What follows is a table of minimum direct gap, ionisation energy, surface energy and mean nearest-neighbour distance for 8 films that contain oxygen, computed with VASP 6.6.1 at the HSE06 level.

<table>
<tr><th>crystal</th><th>crystal structure</th><th>film</th><th>minimum direct gap (eV)</th><th>ionisation energy (eV)</th><th>surface energy (J/m²)</th><th>mean nearest-neighbour distance (Å)</th></tr>
<tr><td>LiInSi2O6(001)</td><td>C2/c</td><td>10.1 Å</td><td>3.46</td><td>7.2</td><td>1.310</td><td>1.68</td></tr>
<tr><td>ZrGeO4(101)</td><td>I4_1/a</td><td>8.8 Å</td><td>5.21</td><td>7.2</td><td>1.578</td><td>1.81</td></tr>
<tr><td>Ta2ZnO6(100)</td><td>P4_2/mnm</td><td>7.1 Å</td><td>4.89</td><td>8.6</td><td>0.965</td><td>1.89</td></tr>
<tr><td>TaNO(110)</td><td>P2_1/c</td><td>3.5 Å</td><td>2.94</td><td>6.4</td><td>1.393</td><td>1.91</td></tr>
<tr><td>SnO2(101)</td><td>rutile</td><td>5.3 Å</td><td>2.41</td><td>8.4</td><td>1.519</td><td>1.99</td></tr>
<tr><td>In2O3(0001)</td><td>R-3c</td><td>4.9 Å</td><td>2.56</td><td>6.2</td><td>1.256</td><td>2.02</td></tr>
<tr><td>La2O3(10-11)</td><td>P-3m1</td><td>8.9 Å</td><td>2.13</td><td>3.0</td><td>1.132</td><td>2.28</td></tr>
<tr><td>KTlO(010)</td><td>C2/m</td><td>3.6 Å</td><td>2.50</td><td>4.6</td><td>0.259</td><td>2.44</td></tr>
</table>

Across the table, crystals with a larger minimum direct gap tend to have a smaller mean nearest-neighbour distance, although the trend is not strict. An example that runs the other way is ZrGeO4(101), whose minimum direct gap of 5.21 eV is larger than the 3.46 eV of LiInSi2O6(001), while its mean nearest-neighbour distance, 1.81 Å, is larger than the 1.68 Å found for LiInSi2O6(001). The minimum direct gap is largest for ZrGeO4(101), with 5.21 eV, and smallest for La2O3(10-11), with 2.13 eV.